For 13 crystals of space group Cm that contain sulfur, band gaps were computed at the HSE06@PBE level using GPAW 26.7.0 and are summarized in the table. Input structures were relaxed with r2SCAN in a separate step. The mean atomic masses listed are formula-based values, not calculation results.

<table>
<tr><th>crystal</th><th>band gap (eV)</th><th>mean atomic mass (u)</th></tr>
<tr><td>Mg3ZnS4</td><td>3.971</td><td>33</td></tr>
<tr><td>Mg3ZnSe2S2</td><td>3.347</td><td>45</td></tr>
<tr><td>AlInS3</td><td>2.426</td><td>48</td></tr>
<tr><td>CaMg2ZnCd2S6</td><td>3.095</td><td>48</td></tr>
<tr><td>Mg6Se5S</td><td>3.626</td><td>48</td></tr>
<tr><td>Mg3CdSe2S2</td><td>3.163</td><td>51</td></tr>
<tr><td>Mg3HgSe2S2</td><td>2.217</td><td>62</td></tr>
<tr><td>Mg4Te3S</td><td>2.640</td><td>64</td></tr>
<tr><td>PbSb2S3O3</td><td>2.805</td><td>66</td></tr>
<tr><td>HfSnS3O</td><td>1.312</td><td>68</td></tr>
<tr><td>MgCd5SeS5</td><td>2.126</td><td>69</td></tr>
<tr><td>HfSnS4</td><td>0.905</td><td>71</td></tr>
<tr><td>Zn2Pb3Se2S3</td><td>1.789</td><td>101</td></tr>
</table>

A larger band gap is mostly accompanied by a lower mean atomic mass. Compared with AlInS3, Mg3CdSe2S2 has a larger band gap (3.163 eV against 2.426 eV), while its mean atomic mass is higher (51 u against 48 u). For Mg3ZnSe2S2 3.347 eV, Mg3CdSe2S2 3.163 eV, Mg3HgSe2S2 2.217 eV, where a single element is replaced by its heavier homologue, the band gap falls at every step. Among the listed crystals, band gap is largest for Mg3ZnS4 (3.971 eV) and smallest for HfSnS4 (0.905 eV). Crystals that contain magnesium (8 in total) show a mean band gap of 3.023 eV, compared with 1.847 eV for the others.